Calculated band gap and electron affinity of films that contain calcium

The table below lists the calculated band gap and electron affinity of 8 films that contain calcium, obtained with PBE in VASP.

```json
[
  {"crystal": "NaCaLaI6(11-20)", "crystal structure": "P312", "film": "7.9 Å", "band gap (eV)": 2.481, "electron affinity (eV)": 3.869},
  {"crystal": "CaCdF4(101)", "crystal structure": "P4/mmm", "film": "9.5 Å", "band gap (eV)": 4.150, "electron affinity (eV)": 3.843},
  {"crystal": "CaGaGeH(11-20)", "crystal structure": "P3m1", "film": "6.2 Å", "band gap (eV)": 0.418, "electron affinity (eV)": 3.669},
  {"crystal": "Ca2BrF3(010)", "crystal structure": "–", "film": "8 Å, Br at the surface", "band gap (eV)": 2.407, "electron affinity (eV)": 3.542},
  {"crystal": "CaAl2Si2(11-20)", "crystal structure": "–", "film": "8 Å, Ca at the surface", "band gap (eV)": 0.442, "electron affinity (eV)": 3.479},
  {"crystal": "SrCaAl4Si4(11-20)", "crystal structure": "–", "film": "8 Å, Sr at the surface", "band gap (eV)": 0.330, "electron affinity (eV)": 3.140},
  {"crystal": "CaHfTeO2(100)", "crystal structure": "I4mm", "film": "3.8 Å", "band gap (eV)": 1.643, "electron affinity (eV)": 2.688},
  {"crystal": "CaClF(11-20)", "crystal structure": "P6_3/mmc", "film": "5.9 Å", "band gap (eV)": 4.819, "electron affinity (eV)": 1.882}
]
```

The largest electron affinity in the table belongs to NaCaLaI6(11-20) (3.869 eV), and the smallest to CaClF(11-20) (1.882 eV). The electron affinity does not follow the band gap in any clear way across this set.